### Calculated density of states near the Fermi level and Fermi velocity of crystals of three elements

For 12 crystals of three elements, we collect here the density of states near the Fermi level and Fermi velocity as calculated with LDA using FLEUR. All calculations start from structures that had already been relaxed with r2SCAN. The mean atomic mass in the table requires no calculation, since it follows from the formula.

```json
[
  {"crystal": "VAlNi2", "structure": "Heusler", "mean atomic mass (u)": 48.83, "DOS within 0.2 eV of the Fermi level (states/eV per atom)": 0.965, "mean Fermi velocity (×10⁵ m/s)": 2.31},
  {"crystal": "TiNbRu2", "structure": "P4/mmm", "mean atomic mass (u)": 85.73, "DOS within 0.2 eV of the Fermi level (states/eV per atom)": 0.786, "mean Fermi velocity (×10⁵ m/s)": 3.39},
  {"crystal": "Al2CoRu", "structure": "P4/mmm", "mean atomic mass (u)": 53.49, "DOS within 0.2 eV of the Fermi level (states/eV per atom)": 0.594, "mean Fermi velocity (×10⁵ m/s)": 3.81},
  {"crystal": "HfAlNi2", "structure": "Heusler", "mean atomic mass (u)": 80.71, "DOS within 0.2 eV of the Fermi level (states/eV per atom)": 0.712, "mean Fermi velocity (×10⁵ m/s)": 3.85},
  {"crystal": "NbVC2", "structure": "P-6m2", "mean atomic mass (u)": 41.97, "DOS within 0.2 eV of the Fermi level (states/eV per atom)": 0.539, "mean Fermi velocity (×10⁵ m/s)": 3.93},
  {"crystal": "Nb2AlC", "structure": "R-3m", "mean atomic mass (u)": 56.20, "DOS within 0.2 eV of the Fermi level (states/eV per atom)": 0.556, "mean Fermi velocity (×10⁵ m/s)": 4.07},
  {"crystal": "CoPdO2", "structure": "R-3m", "mean atomic mass (u)": 49.34, "DOS within 0.2 eV of the Fermi level (states/eV per atom)": 0.197, "mean Fermi velocity (×10⁵ m/s)": 4.41},
  {"crystal": "Cd2TeS", "structure": "R-3m", "mean atomic mass (u)": 96.12, "DOS within 0.2 eV of the Fermi level (states/eV per atom)": 0.282, "mean Fermi velocity (×10⁵ m/s)": 4.83},
  {"crystal": "InCd2N", "structure": "R-3m", "mean atomic mass (u)": 88.41, "DOS within 0.2 eV of the Fermi level (states/eV per atom)": 0.399, "mean Fermi velocity (×10⁵ m/s)": 5.10},
  {"crystal": "Al2PtIr", "structure": "Heusler", "mean atomic mass (u)": 110.32, "DOS within 0.2 eV of the Fermi level (states/eV per atom)": 0.598, "mean Fermi velocity (×10⁵ m/s)": 5.11},
  {"crystal": "HgPbTe2", "structure": "R-3m", "mean atomic mass (u)": 165.75, "DOS within 0.2 eV of the Fermi level (states/eV per atom)": 0.373, "mean Fermi velocity (×10⁵ m/s)": 6.56},
  {"crystal": "Al2CuIr", "structure": "Heusler", "mean atomic mass (u)": 77.43, "DOS within 0.2 eV of the Fermi level (states/eV per atom)": 0.361, "mean Fermi velocity (×10⁵ m/s)": 8.18}
]
```

- The Fermi velocity spans from 2.31 ×10⁵ m/s for VAlNi2 up to 8.18 ×10⁵ m/s for Al2CuIr.
- There is a general trend for the Fermi velocity to be lower where the density of states near the Fermi level is higher.
- Al2PtIr does not fit this tendency: its density of states near the Fermi level is higher than that of NbVC2 (0.598 states/eV per atom against 0.539 states/eV per atom), yet its Fermi velocity is higher (5.11 ×10⁵ m/s against 3.93 ×10⁵ m/s).